**Calculated band gap and mean nearest-neighbour distance of crystals of space group I4/m that contain selenium**

For 7 crystals of space group I4/m that contain selenium, the band gap and mean nearest-neighbour distance come from calculations with r2SCAN in VASP 6.6.1. The table collects them. The calculations do not give the mean atomic mass. It is derived from the formula of each crystal.

| crystal | mean atomic mass (u) | band gap (eV) | mean nearest-neighbour distance (Å) |
|---|---|---|---|
| Ag4TeSe5 | 95.39 | 0.00 | 2.743 |
| Ba2CuTeSe6 | 93.96 | 0.00 | 2.716 |
| Nb5Se4 | 86.71 | 0.00 | 2.637 |
| In6Te2SeS12 | 67.04 | 1.81 | 2.520 |
| In2SeS4 | 62.41 | 2.09 | 2.507 |
| Mg5TeSe4 | 56.50 | 2.06 | 2.688 |
| Sr2CuSeO6 | 41.38 | 0.75 | 1.990 |

In general, a higher mean atomic mass goes with a smaller band gap. Compare In2SeS4 with Sr2CuSeO6. The mean atomic mass is 62.41 u for In2SeS4 and 41.38 u for Sr2CuSeO6. The band gap is 2.09 eV for In2SeS4 and 0.75 eV for Sr2CuSeO6, so it is larger for the crystal with the higher mean atomic mass.